## Calculated elastic constant C12, elastic constant C13, elastic constant C33 and volume per atom for crystals of space group R3m

Below are the elastic constant C12, elastic constant C13, elastic constant C33 and volume per atom for 6 crystals of space group R3m. All values are my own calculations, done with r2SCAN+D3(BJ) in VASP.

```
crystal	C12 (GPa)	C13 (GPa)	C33 (GPa)	volume per atom (Å³)
TeCO	3.9	3	36.5	26.98
Al2TeSe	22.3	8	29.0	28.00
Ga2TeSe	21.8	10	25.5	27.54
In2TeSe	19.1	11	28.0	32.63
BiSbSe3	25.4	20	37.4	28.00
BiSb7	25.6	24	40.4	31.41
```

As a rule in this table, a larger volume per atom goes together with a higher elastic constant C13. I note Al2TeSe against Ga2TeSe as an exception: the volume per atom is 28.00 Å³ vs. 27.54 Å³, so the volume per atom of Al2TeSe is larger, while its elastic constant C13, 8 GPa, is lower than the 10 GPa I get for Ga2TeSe. In the series Al2TeSe 28.00 Å³, Ga2TeSe 27.54 Å³, In2TeSe 32.63 Å³, where one element is replaced by the next one down its group, the volume per atom does not change in one direction only.